Crystals of space group Cmmm that contain chlorine compared by maximum zone-centre phonon frequency without LO shift, minimum optical phonon frequency and mean nearest-neighbour distance

Below are calculated values of maximum zone-centre phonon frequency without LO shift, minimum optical phonon frequency and mean nearest-neighbour distance for 6 crystals of space group Cmmm that contain chlorine. The calculations used SevenNet-l3i5 in SevenNet.

| crystal | max. phonon at Γ, no LO shift (cm⁻¹) | min. optical phonon at Γ (cm⁻¹) | mean nearest-neighbour distance (Å) |
|---|---|---|---|
| TaBiN2Cl2 | 789.25 | -76.99 | 2.2422 |
| NbBiN2Cl2 | 741.25 | -253.77 | 2.2614 |
| BiSbN2Cl2 | 731.00 | 39.22 | 2.3146 |
| MgZnCl4 | 314.56 | -27.96 | 2.4532 |
| CuBiCl4 | 256.37 | -71.57 | 2.6045 |
| Na6BrCl5 | 177.12 | 61.69 | 2.8383 |

The order by maximum zone-centre phonon frequency without LO shift is the exact reverse of the order by mean nearest-neighbour distance. A negative phonon frequency in this table is to be read as an imaginary one. Where it occurs, this form of the structure is not stable.